Calculated elastic constant C13, elastic constant C12, elastic constant C11 and formation energy of crystals that contain boron

The table lists the elastic constant C13, elastic constant C12, elastic constant C11 and formation energy of 11 crystals that contain boron, as calculated with PBEsol in the unnamed code.

```
crystal	structure	C13 (GPa)	C12 (GPa)	C11 (GPa)	formation energy (eV/atom)
TiTaB2	P4/mmm	78	205	398.1	-0.5577
GaCu2BS4	I-42m	85	86	147.1	-0.4899
CrB2	P6_3/mmc	128	135	611.2	-0.4620
B2PN	P3m1	63	93	461.2	-0.3196
InBPN	R3m	64	69	247.7	-0.2119
Al3InBAs5	R3m	41	49	118.6	-0.1356
InBAsN	R3m	54	66	225.2	-0.1144
Al2GaB3As6	P3m1	40	48	163.4	0.0194
GaB2SbP2	P3m1	44	55	214.0	0.0369
AlB2Sb2As	P3m1	37	43	181.8	0.1658
Ag2BC2	I4/mmm	42	153	186.7	1.2161
```

Of all crystals listed, Ag2BC2 has the highest formation energy (1.2161 eV/atom), while TiTaB2 has the lowest (−0.5577 eV/atom). Crystals with a higher formation energy tend to have a lower elastic constant C13. An exception is found in CrB2 and TiTaB2: although the formation energy of CrB2 is higher (−0.4620 eV/atom against −0.5577 eV/atom), its elastic constant C13 is higher than that of TiTaB2 (128 GPa against 78 GPa). Similarly, GaB2SbP2 and Al3InBAs5 do not conform. The formation energy of GaB2SbP2, 0.0369 eV/atom, is higher than the −0.1356 eV/atom of Al3InBAs5. Even so, the elastic constant C13 of GaB2SbP2 (44 GPa) is higher than that of Al3InBAs5 (41 GPa).